I calculated lattice parameter b and mean nearest-neighbour distance for 9 crystals of space group Cmmm that contain rhodium with PBE, using CP2K. The results are collected in the table below.

| crystal | b (Å) | mean nearest-neighbour distance (Å) |
|---|---|---|
| RhIr3O8 | 6.42 | 1.97 |
| Al4CuRh | 8.55 | 2.54 |
| YNiRh4 | 8.72 | 2.61 |
| NbAl8CuRh2 | 8.86 | 2.59 |
| Al8CoCuRh2 | 8.51 | 2.50 |
| YNi2Rh3 | 8.99 | 2.58 |
| TaAl8CuRh2 | 8.90 | 2.59 |
| RhIrO4 | 6.45 | 1.97 |
| TiAl8CuRh2 | 8.87 | 2.59 |

As a rule, the lattice parameter b is larger where the mean nearest-neighbour distance is larger, though not in every case. This does not hold for YNiRh4 and YNi2Rh3. Although YNiRh4 has the larger mean nearest-neighbour distance (2.61 Å against 2.58 Å), its lattice parameter b of 8.72 Å is smaller than that of YNi2Rh3, 8.99 Å.